Calculated volume per atom, density and formation energy of crystals that contain zirconium

For 12 crystals that contain zirconium, the volume per atom, density and formation energy were calculated with PET-MAD-S 1.6, using UPET 0.3.1, and are given below. Unlike the other columns, the mean atomic mass followed directly from the chemical formula.

```json
[
  {"crystal": "CaZrIn10Rh2 (Pmmm)", "volume per atom (Å³)": 22.3, "density (g/cm³)": 7.891, "formation energy (eV/atom)": -0.447, "mean atomic mass (u)": 106.09},
  {"crystal": "ZrNbMo2 (P2/m)", "volume per atom (Å³)": 17.7, "density (g/cm³)": 8.815, "formation energy (eV/atom)": 0.050, "mean atomic mass (u)": 94.01},
  {"crystal": "CsZrBr3 (P6_3/mmc)", "volume per atom (Å³)": 33.1, "density (g/cm³)": 4.649, "formation energy (eV/atom)": -1.753, "mean atomic mass (u)": 92.77},
  {"crystal": "Zr2SnC (P6_3/mmc)", "volume per atom (Å³)": 18.2, "density (g/cm³)": 7.159, "formation energy (eV/atom)": -0.917, "mean atomic mass (u)": 78.29},
  {"crystal": "Zr3HfSi4 (Pm)", "volume per atom (Å³)": 17.5, "density (g/cm³)": 6.694, "formation energy (eV/atom)": -0.959, "mean atomic mass (u)": 70.56},
  {"crystal": "Zr2Hf2SeS7 (Cm)", "volume per atom (Å³)": 23.9, "density (g/cm³)": 4.886, "formation energy (eV/atom)": -1.796, "mean atomic mass (u)": 70.23},
  {"crystal": "Zr3HfC4 (P4/mmm)", "volume per atom (Å³)": 13.0, "density (g/cm³)": 7.984, "formation energy (eV/atom)": -1.069, "mean atomic mass (u)": 62.53},
  {"crystal": "ZrTi2TaSi4 (Pmm2)", "volume per atom (Å³)": 15.9, "density (g/cm³)": 6.275, "formation energy (eV/atom)": -0.455, "mean atomic mass (u)": 60.03},
  {"crystal": "Zr2CS (P6_3/mmc)", "volume per atom (Å³)": 15.5, "density (g/cm³)": 6.049, "formation energy (eV/atom)": -1.595, "mean atomic mass (u)": 56.63},
  {"crystal": "ZrMo3N4 (P2/m)", "volume per atom (Å³)": 10.6, "density (g/cm³)": 8.550, "formation energy (eV/atom)": -0.782, "mean atomic mass (u)": 54.39},
  {"crystal": "Zr2CN (C2/m)", "volume per atom (Å³)": 12.6, "density (g/cm³)": 6.863, "formation energy (eV/atom)": -1.581, "mean atomic mass (u)": 52.12},
  {"crystal": "Zr2VN3 (P-6m2)", "volume per atom (Å³)": 11.1, "density (g/cm³)": 6.863, "formation energy (eV/atom)": -1.374, "mean atomic mass (u)": 45.90}
]
```

No crystal in the table had a density above that of ZrNbMo2, which was 8.815 g/cm³, or below that of CsZrBr3, which was 4.649 g/cm³. Where the density was higher, the formation energy was usually higher too. One counterexample was Zr3HfC4, whose density of 7.984 g/cm³ was higher than that of ZrTi2TaSi4, at 6.275 g/cm³. Its formation energy, -1.069 eV/atom, was nevertheless lower than the -0.455 eV/atom found for ZrTi2TaSi4.